Listed here are 7 crystals of space group Cmcm that contain phosphorus together with their maximum atomic spin moment, volume per atom and formation energy. The values come from PBE+U calculations run in VASP.

```
crystal,max. spin moment of an atom (μB),volume per atom (Å³),formation energy (eV/atom)
LiVPO4,2.71,10.5,-2.656
CrPO4,2.93,10.9,-2.583
MnCuPO4,4.65,11.2,-2.095
EuNi5AsP2,6.70,14.0,-0.683
EuRu2PC,6.62,15.4,-0.445
EuRu2BP,6.62,15.9,-0.444
Sr2Gd2Pd5P5,6.91,19.5,-1.030
```

At 19.5 Å³, the volume per atom of Sr2Gd2Pd5P5 is the largest in the set. At the other end is LiVPO4, with 10.5 Å³. In most cases, a crystal whose maximum atomic spin moment is larger also has a larger volume per atom. One exception is EuNi5AsP2. Its maximum atomic spin moment of 6.70 μB is larger than the 6.62 μB of EuRu2BP, but its volume per atom, 14.0 Å³, is smaller than that of EuRu2BP, 15.9 Å³.